### Computed Debye temperature, volume per atom, density and Poisson's ratio: crystals of three elements

The Debye temperature, volume per atom, density and Poisson's ratio shown here for 16 crystals of three elements are calculated values. UPET was used, with PET-MAD-S 1.6 as the method.

```
crystal	structure	elastic Debye temperature (K)	volume per atom (Å³)	density (g/cm³)	Poisson's ratio
In2AuSb3	P-3m1	117	26.75	8.2	0.41
Ag3PSe4	Pmn2_1	175	24.32	5.7	0.36
WMoC	P2_12_12	424	12.44	13.0	0.33
TaNb2Mo3	P4/mmm	326	16.82	10.8	0.32
RbTlTe	Pnma	95	42.39	5.5	0.31
TaAlRu	Amm2	367	15.29	11.2	0.31
SrCa2F6	I4/mmm	457	14.39	3.6	0.29
TiRuGe	P4/nmm	414	16.15	7.6	0.29
TaWMo4	Cmme	361	16.13	12.8	0.28
W3GeO8	Pmmm	575	10.69	9.7	0.27
Ca2ZnBi2	Ibam	187	29.86	6.3	0.27
ZrW2N3	Cmc2_1	542	10.78	12.9	0.26
Al2GaN3	P3m1	795	10.74	4.3	0.24
Ti3CN2	Cmmm	876	9.77	5.2	0.23
SrGeO3	cubic perovskite	695	11.03	6.3	0.20
Na2HF	P4/mmm	509	12.58	2.2	0.18
```

In general, the Debye temperature is lower where the volume per atom is larger. This does not hold for every pair. SrCa2F6 has a larger volume per atom than WMoC (14.39 Å³ against 12.44 Å³), but a higher Debye temperature (457 K against 424 K). The Debye temperature of Ti3CN2, 876 K, is the highest value in the table. At the other end, 95 K is obtained for RbTlTe.